Calculations with PBEsol in GPAW give the band gaps of 15 crystals that contain sodium, collected in the table below. Structural relaxation was done beforehand, with PBE. Of all the numbers in the table, only the mean atomic mass is fixed by the formula instead of calculated.

| crystal | structure | mean atomic mass (u) | band gap (eV) |
|---|---|---|---|
| NaSc3HgSb4 | P-43m | 93.9 | 0.365 |
| BaNaIn3P4 | P-43m | 69.9 | 0.000 |
| Cs2NaLuCl6 | Fm-3m | 67.6 | 5.137 |
| BaNaGa3P4 | P-43m | 54.8 | 0.000 |
| Cs2NaYF6 | Fm-3m | 49.2 | 6.730 |
| NaLiIn2O2 | P4/mmm | 48.6 | 0.000 |
| KNaSiAs2 | Ima2 | 48.0 | 0.790 |
| NaGe | I4_1/acd | 47.8 | 0.598 |
| NaSc2AuO4 | C2/m | 46.7 | 2.343 |
| NaLiNbPS6 | R3 | 34.6 | 0.733 |
| Na2LiSbO4 | P-6m2 | 29.8 | 0.000 |
| NaCl | zinc blende | 29.2 | 4.780 |
| RbNa2BO3 | Pmmn | 27.2 | 2.826 |
| Na2LiNbO4 | P-6m2 | 26.2 | 0.000 |
| Na2O | Pnma | 20.7 | 1.748 |

In this table, mean atomic mass and band gap show no clear relation to each other.